Computed ionisation energy, electron affinity and band gap of selected films that contain oxygen

This file covers 16 films that contain oxygen. Their ionisation energy, electron affinity and band gap are results of calculations with HSE06@PBE in GPAW 26.7.0, not measured values. All calculations start from structures previously relaxed with PBEsol.

| crystal | crystal structure | film | ionisation energy (eV) | electron affinity (eV) | band gap (eV) |
|---|---|---|---|---|---|
| Ga2O3(001) | C2/m | 11.3 Å | 8.173 | 5.322 | 2.85 |
| BAsO4(100) | I-4 | 9.0 Å | 9.797 | 4.797 | 5.00 |
| ZnO(110) | zinc blende | 4.8 Å | 7.377 | 4.207 | 3.17 |
| Ge2N2O(110) | Cmc2_1 | 9.8 Å | 7.517 | 4.172 | 3.34 |
| TaInO4(010) | P2/c | 5.8 Å | 8.391 | 3.822 | 4.57 |
| KAgO2(010) | P2_1/c | 7.4 Å | 5.308 | 3.727 | 1.58 |
| MgZnO2(11-20) | R-3m | 7.5 Å | 6.051 | 3.427 | 2.62 |
| Li2TaNbO6(11-20) | R-3 | 10.3 Å | 8.186 | 3.129 | 5.06 |
| CaLi2GeO4(100) | I-42m | 5.1 Å | 8.266 | 3.095 | 5.17 |
| Al2O3(10-11) | R-3c | 7.9 Å | 8.679 | 3.087 | 5.59 |
| HfO2(100) | rutile | 4.8 Å | 8.884 | 2.882 | 6.00 |
| Li3AlGa2O6(010) | C2/m | 8.6 Å | 7.085 | 2.731 | 4.35 |
| CdPbO2(010) | P2_1/m | 4.0 Å | 5.974 | 2.542 | 3.43 |
| LaTaO4(010) | Cmc2_1 | 7.3 Å | 7.595 | 2.360 | 5.23 |
| ZrHfO4(010) | Pmmn | 7.2 Å | 7.062 | 1.617 | 5.44 |
| BaO(110) | rock salt | 11.7 Å | 3.798 | 0.965 | 2.83 |

The ionisation energy and the band gap broadly increase together: where the ionisation energy is higher, the band gap is usually larger. One case that departs from this is Ga2O3(001), whose ionisation energy of 8.173 eV exceeds the 7.062 eV of ZrHfO4(010), while its band gap of 2.85 eV is smaller than the 5.44 eV of ZrHfO4(010). Of the crystals listed, HfO2(100) has the largest band gap (6.00 eV) and KAgO2(010) the smallest (1.58 eV).